Calculated formation energy and mean nearest-neighbour distance of 11 crystals that contain carbon (PBE, GPAW 26.7.0). Unlike the other columns, the mean atomic mass is taken from the formula.

| crystal | formation energy (eV/atom) | mean nearest-neighbour distance (Å) | mean atomic mass (u) |
|---|---|---|---|
| Si3C3N8 (R3) | -0.0596 | 1.45 | 16.6 |
| GeC3 (P-4m2) | 0.8473 | 1.73 | 27.2 |
| TaSi5C6 (P31m) | -0.0279 | 1.91 | 32.8 |
| HfSi3C4 (P3m1) | -0.0920 | 1.94 | 38.8 |
| W2C (P-31m) | -0.0664 | 2.11 | 126.6 |
| NbMo3SiC3 (Immm) | 0.2841 | 2.20 | 55.6 |
| NbWCN (P3m1) | -0.5985 | 2.20 | 75.7 |
| Nb4WC2N3 (P-6m2) | -0.8089 | 2.22 | 62.2 |
| Ti3TlC (Pm-3m) | -0.4858 | 2.30 | 72.0 |
| Ge7Sn3C2 (Cm) | 0.4601 | 2.31 | 74.0 |
| Ge2Pb3C (I-4m2) | 0.7464 | 2.59 | 129.8 |

A larger mean nearest-neighbour distance tends to go with a higher mean atomic mass, with some exceptions. The trend does not hold for Nb4WC2N3 and W2C. Nb4WC2N3 has the larger mean nearest-neighbour distance, 2.22 Å against 2.11 Å, but its mean atomic mass is lower, 62.2 u against 126.6 u.

Another exception: Ti3TlC exceeds NbWCN in mean nearest-neighbour distance (2.30 Å against 2.20 Å), while its mean atomic mass of 72.0 u is lower than the 75.7 u of NbWCN. The largest mean nearest-neighbour distance belongs to Ge2Pb3C, at 2.59 Å. The smallest mean nearest-neighbour distance belongs to Si3C3N8, at 1.45 Å.